Mean nearest-neighbour distance and formation energy across a set of crystals that contain barium

Using PET-MAD-S 1.6 calculations run in UPET 0.3.1, the mean nearest-neighbour distance and formation energy were determined for 20 crystals that contain barium. The results are shown below.

| crystal | structure | mean nearest-neighbour distance (Å) | formation energy (eV/atom) |
|---|---|---|---|
| Ba6MgSc | P-6m2 | 3.976 | 0.1830 |
| BaLaCd4 | F-43m | 3.237 | −0.3320 |
| BaZrIn6 | P4/mmm | 3.220 | −0.3298 |
| BaZrTe3 | P6_3/mmc | 3.099 | −1.4262 |
| RbBaInP2 | P-4m2 | 3.084 | −0.4635 |
| BaIn4 | I4/mmm | 3.074 | −0.5287 |
| Ba2ZnBi2 | Ibam | 3.073 | −0.9505 |
| Ba2HI2F | P-4m2 | 2.997 | −2.4200 |
| BaSrZnAs2 | P3m1 | 2.877 | −0.9947 |
| BaAg2As2 | I4/mmm | 2.816 | −0.5959 |
| BaHfSb2S2 | P4mm | 2.811 | −1.1850 |
| Ba2NbSbSe6 | P-3m1 | 2.807 | −1.2640 |
| BaSrPt10 | P6/mmm | 2.764 | −0.5906 |
| Ba2SiGe3 | Imm2 | 2.737 | −0.5425 |
| BaPd2AsP | P4mm | 2.658 | −0.8825 |
| Ba3Zr3In2N2 | P-4m2 | 2.604 | −0.4972 |
| BaSr3F8 | C2/m | 2.515 | −4.2509 |
| BaMgF4 | P4/mmm | 2.318 | −3.7613 |
| BaZnF4 | Cmc2_1 | 2.105 | −3.4459 |
| BaSiF6 | R-3m | 1.835 | −3.8644 |

Sorting the crystals by mean nearest-neighbour distance reveals a general tendency for the formation energy to be higher where the mean nearest-neighbour distance is larger. A counterexample is provided by BaZrTe3, whose mean nearest-neighbour distance of 3.099 Å is larger than the 2.604 Å of Ba3Zr3In2N2, while its formation energy of −1.4262 eV/atom is lower than that of Ba3Zr3In2N2, which is −0.4972 eV/atom. The formation energy ranges from −4.2509 eV/atom for BaSr3F8 to 0.1830 eV/atom for Ba6MgSc. For the 5 crystals that contain fluorine, the formation energy averages −3.5485 eV/atom. The remaining entries average −0.6933 eV/atom.